Here we compare 14 crystals of three elements. For each one the table gives the formation energy and minimum direct gap. The values come from BLYP+D3 calculations in SIESTA 5.4.2.

```
crystal,structure,formation energy (eV/atom),minimum direct gap (eV)
GaInN2,P3m1,-0.3446,0.2
GaInP2,P3m1,-0.3792,0.3
Al2InSb3,P3m1,-0.3522,0.4
Al3Sb2As,P3m1,-0.5031,0.5
MgGeAs2,Pna2_1,-0.4515,0.6
Zn5TeC2,P-62m,0.2622,0.8
MgCd5S6,P3m1,-1.0474,1.5
MgGeP2,Pna2_1,-0.5181,1.6
MgZn5S6,P3m1,-1.1612,2.4
MgGeN2,Pna2_1,-0.9018,2.5
ZnCdCl4,C2/m,-1.4713,3.8
Sr2I3Br,P3m1,-2.3821,4.2
Ba4ClF7,Pm,-4.0524,5.9
Ca4ClF7,Pm,-4.0514,6.0
```

At the top of the formation energy scale stands Zn5TeC2, with 0.2622 eV/atom. At the bottom stands Ba4ClF7, with -4.0524 eV/atom. As a rule, a higher formation energy comes with a smaller minimum direct gap. The rule is a tendency, not a law. An exception is Zn5TeC2 against GaInP2. Its formation energy is higher (0.2622 eV/atom against -0.3792 eV/atom), yet its minimum direct gap is larger (0.8 eV against 0.3 eV). Follow one element down its group: MgGeN2 -0.9018 eV/atom, MgGeP2 -0.5181 eV/atom, MgGeAs2 -0.4515 eV/atom. The formation energy rises at each step. The mean formation energy is -3.1917 eV/atom for the 3 crystals that contain chlorine and -0.7072 eV/atom for all others.